Each row is one of 8 films that contain silicon, with its density of states near the Fermi level and work function as calculated with LDA in GPAW. Just so it's clear where the structures come from, they had been relaxed with r2SCAN beforehand, not with the method used for these values.

| crystal | crystal structure | film | DOS within 0.2 eV of the Fermi level (states/eV per atom) | work function (eV) |
|---|---|---|---|---|
| BaSi2(10-11) | P6/mmm | 8.7 Å | 0.43 | 3.271 |
| BaPdSiGe2(100) | I4mm | 9.0 Å | 0.44 | 3.845 |
| ZrTiSi2Ge2(100) | C2 | 8.7 Å | 0.49 | 4.292 |
| TiTaSi2Ge2(110) | F222 | 8.5 Å | 0.64 | 4.412 |
| Ti2Ag2SiGe(100) | Pmn2_1 | 5.7 Å | 0.80 | 4.615 |
| TiTaSi4(100) | Amm2 | 3.5 Å | 0.85 | 4.848 |
| Si6GeC(010) | Cm | 7.3 Å | 0.22 | 4.983 |
| Pt2SiGe(100) | Pmn2_1 | 5.4 Å | 0.47 | 5.039 |

There is no obvious connection in this table between the work function of a crystal and its density of states near the Fermi level.